Summary of effective hole mass and lattice parameter b across crystals of space group Fddd

The table lists effective hole mass and lattice parameter b for 6 crystals of space group Fddd, calculated with r2SCAN in VASP 6.6.1.

```
crystal    hole mass (mₑ)  b (Å)
K2VAgS4               1.2  13.01
K2NbAgS4              1.4  13.29
K2TaAgS4              1.4  13.30
Rb2TaAgS4             1.5  13.70
Cs2LiVS4              2.3  13.84
Cs2TaAgS4             1.7  14.30
```

Where the effective hole mass is larger, the lattice parameter b is larger in most cases. The comparison between Cs2LiVS4 and Cs2TaAgS4 breaks the pattern. The effective hole mass is 2.3 mₑ for Cs2LiVS4 and 1.7 mₑ for Cs2TaAgS4, but the lattice parameter b of Cs2LiVS4, 13.84 Å, is smaller than the 14.30 Å found for Cs2TaAgS4. The 3 crystals that contain potassium have a mean effective hole mass of 1.3 mₑ. The others average 1.8 mₑ.